Calculated maximum zone-centre phonon frequency without LO shift, minimum optical phonon frequency and band gap of crystals that contain thallium

Calculations with optB88-vdW in CP2K give the maximum zone-centre phonon frequency without LO shift, minimum optical phonon frequency and band gap of the 7 crystals that contain thallium listed here. The column for mean atomic mass is derived from the formula rather than from the calculations.

| crystal | structure | max. phonon at Γ, no LO shift (cm⁻¹) | mean atomic mass (u) | min. optical phonon at Γ (cm⁻¹) | band gap (eV) |
|---|---|---|---|---|---|
| AlTlSeS | R3m | 353.2 | 86 | 47.68 | 0.000 |
| ZnTlAsSe | R3m | 210.0 | 106 | 48.30 | 0.000 |
| Ti3TlC | Pm-3m | 613.3 | 72 | 139.23 | 0.000 |
| InTlTe2 | I4/mcm | 173.8 | 144 | 21.26 | 0.397 |
| InTlSe2 | I4/mcm | 218.8 | 119 | 15.08 | 0.688 |
| LaTlTe2 | R-3m | 135.8 | 150 | 42.29 | 0.938 |
| LaTlS2 | R-3m | 240.3 | 102 | 41.97 | 1.903 |

There is a tendency for the minimum optical phonon frequency to be lower where the band gap is larger. One counterexample is LaTlTe2, whose band gap of 0.938 eV is larger than that of InTlTe2 (0.397 eV), although its minimum optical phonon frequency, 42.29 cm⁻¹, is higher than the 21.26 cm⁻¹ of InTlTe2. The same holds for LaTlS2 and InTlSe2: although LaTlS2 has a larger band gap, 1.903 eV compared with 0.688 eV, its minimum optical phonon frequency (41.97 cm⁻¹) is higher than that of InTlSe2 (15.08 cm⁻¹).